Using VASP at the AM05 level, the Poisson's ratio, product of resistivity and mean free path and Drude plasma energy were computed for 10 crystals with the fcc structure, and the table below reports them.

```
crystal  Poisson's ratio  resistivity × mean free path (×10⁻¹⁶ Ω m²)  Drude plasma energy (eV)
Rh                0.2499                                       3.209                      10.3
Ca                0.2930                                      12.127                       4.2
Ni                0.2943                                       3.841                       7.3
Al                0.3083                                       5.029                      12.4
K                 0.3399                                      22.461                       4.1
Ti                0.3471                                       5.273                       6.0
Ag                0.3604                                       8.346                       9.2
Pd                0.3778                                       4.039                       7.5
Pt                0.3904                                       3.427                       8.9
Au                0.4311                                       8.341                       9.0
```

The values for Poisson's ratio and product of resistivity and mean free path appear unrelated in this table.